### Table of lattice parameter a and density for crystals of space group R-3c

Listed below are 7 crystals of space group R-3c and their lattice parameter a and density, each computed in CP2K with rev-vdW-DF2.

```
crystal,a (Å),density (g/cm³)
Lu2O3,5.659,9.75
Al2O3,4.803,3.89
In2S3,6.677,4.74
LiNbO3,5.243,4.51
Ga2O3,5.074,6.19
In2O3,5.594,6.96
MgCO3,4.700,2.90
```

The lattice parameters a roughly follow the densities, with the larger lattice parameters a found mostly among the crystals of higher density. A counterexample is In2O3, whose density (6.96 g/cm³) is higher than that of In2S3 (4.74 g/cm³) but whose lattice parameter a (5.594 Å) is smaller than the value for In2S3 (6.677 Å).